Crystals of space group Pmm2 that contain hydrogen and their calculated shear modulus, lattice parameter a, bulk modulus and lattice parameter b

Gathered in the table are 7 crystals of space group Pmm2 that contain hydrogen, together with their shear modulus, lattice parameter a, bulk modulus and lattice parameter b as calculated with UPET using PET-OMat-S.

<table>
<tr><th>crystal</th><th>shear modulus (GPa)</th><th>a (Å)</th><th>bulk modulus (GPa)</th><th>b (Å)</th></tr>
<tr><td>V2GeSnH2</td><td>73</td><td>3.217</td><td>124.7</td><td>3.9217</td></tr>
<tr><td>ZrHfH2</td><td>21</td><td>3.230</td><td>116.9</td><td>3.2330</td></tr>
<tr><td>ZrTiH2</td><td>22</td><td>3.133</td><td>113.2</td><td>3.1587</td></tr>
<tr><td>V2SnPbH2</td><td>37</td><td>3.280</td><td>79.2</td><td>4.3403</td></tr>
<tr><td>BaTiH2S2</td><td>43</td><td>3.607</td><td>73.6</td><td>3.6924</td></tr>
<tr><td>BaTiH2Se2</td><td>39</td><td>3.699</td><td>64.7</td><td>3.8962</td></tr>
<tr><td>BaTiTe2H2</td><td>32</td><td>3.824</td><td>53.8</td><td>4.2301</td></tr>
</table>

ZrTiH2 has the smallest lattice parameter a in the table, 3.133 Å, whereas that of BaTiTe2H2, 3.824 Å, is the largest. On the whole, the lattice parameter a and the bulk modulus move in opposite directions: where the lattice parameter a is larger, the bulk modulus is usually lower. One pair that goes against it is V2GeSnH2 and ZrTiH2. Although V2GeSnH2 has the larger lattice parameter a, 3.217 Å compared with 3.133 Å, its bulk modulus of 124.7 GPa is higher than the 113.2 GPa of ZrTiH2. Averaged over the 3 crystals that contain barium, the lattice parameter a is 3.710 Å, while the other crystals average 3.215 Å.